**Band gaps of crystals of space group Pa-3 that contain tellurium**

For 8 crystals of space group Pa-3 that contain tellurium we calculated the band gaps with r2SCAN, running GPAW, and the results are summarised below. The mean atomic mass follows from the formula alone and needs no calculation.

```
crystal,band gap (eV),mean atomic mass (u)
CoTe2,0.00,104.71
ReTe2,0.00,147.14
SnTe2,0.00,124.64
IrTe2,0.00,149.14
RuTe2,0.28,118.76
MgTe2,1.38,93.17
CaTe2,2.05,98.43
SnTe2O6,4.35,52.21
```

The band gap generally runs against the mean atomic mass: where one is higher, the other is usually smaller. Not every pair fits. RuTe2 has a mean atomic mass of 118.76 u and CoTe2 one of 104.71 u, yet the band gap of RuTe2 (0.28 eV) is larger than that of CoTe2 (0.00 eV).